Below are electron affinity and minimum direct gap of 9 films with (001) faces that contain silicon. All values come from HSE06@PBE calculations run in GPAW 26.7.0. Geometries come from an earlier relaxation with PBEsol.

\begin{tabular}{lrrrr}
\hline
crystal & crystal structure & film & electron affinity (eV) & minimum direct gap (eV) \\
\hline
Al2SiO5(001) & Cmcm & 9.1 Å & 2.227 & 7.3 \\
SiO2(001) & P4\_12\_12 & 8.7 Å & 4.018 & 5.5 \\
ZnSiO3(001) & C2/m & 11.0 Å & 4.271 & 4.8 \\
SiGeN2O(001) & P2\_1 & 14.4 Å & 3.231 & 4.5 \\
Si2GeN4(001) & P2\_1/m & 13.6 Å & 3.585 & 4.5 \\
Si3GeO8(001) & Immm & 9.1 Å & 4.738 & 4.2 \\
Si5Se2O8(001) & – & 9 Å, Se at the surface & 3.662 & 3.6 \\
SiGe4(001) & C2/m & 8.5 Å, H-capped & 3.181 & 2.2 \\
Si(001) & diamond & 21.7 Å, H-capped & 3.713 & 1.4 \\
\hline
\end{tabular}

The electron affinity spans 2.227 eV (Al2SiO5(001)) to 4.738 eV (Si3GeO8(001)). In this set, the minimum direct gap does not follow the electron affinity in any clear way.